We compute the formation energy, effective hole mass, band gap and volume per atom of 7 crystals of space group Cm with PBEsol, using VASP, and collect the results in the table.

```json
[
  {"crystal": "YSc3Ga2N6", "formation energy (eV/atom)": -1.327, "hole mass (mₑ)": 0.85, "band gap (eV)": 1.9, "volume per atom (Å³)": 13.4},
  {"crystal": "Al7As2P3N2", "formation energy (eV/atom)": -0.603, "hole mass (mₑ)": 0.47, "band gap (eV)": 0.8, "volume per atom (Å³)": 17.5},
  {"crystal": "Ga2InP3", "formation energy (eV/atom)": -0.317, "hole mass (mₑ)": 0.23, "band gap (eV)": 1.1, "volume per atom (Å³)": 21.8},
  {"crystal": "Zn3CdHg2S6", "formation energy (eV/atom)": -0.543, "hole mass (mₑ)": 0.27, "band gap (eV)": 0.7, "volume per atom (Å³)": 22.1},
  {"crystal": "Al4As3P", "formation energy (eV/atom)": -0.460, "hole mass (mₑ)": 0.31, "band gap (eV)": 1.6, "volume per atom (Å³)": 22.3},
  {"crystal": "Sb2As2Te3S3", "formation energy (eV/atom)": -0.085, "hole mass (mₑ)": 0.59, "band gap (eV)": 0.4, "volume per atom (Å³)": 26.0},
  {"crystal": "MgCd2HgTe4", "formation energy (eV/atom)": -0.425, "hole mass (mₑ)": 0.16, "band gap (eV)": 0.6, "volume per atom (Å³)": 34.1}
]
```

At 1.9 eV, the band gap of YSc3Ga2N6 exceeds that of every other crystal here, and at 0.4 eV, the band gap of Sb2As2Te3S3 falls below all the rest. A larger band gap tends to go with a smaller volume per atom in this set. One exception involves Al4As3P and Al7As2P3N2. The band gap of Al4As3P is larger (1.6 eV against 0.8 eV), but its volume per atom is larger (22.3 Å³ against 17.5 Å³).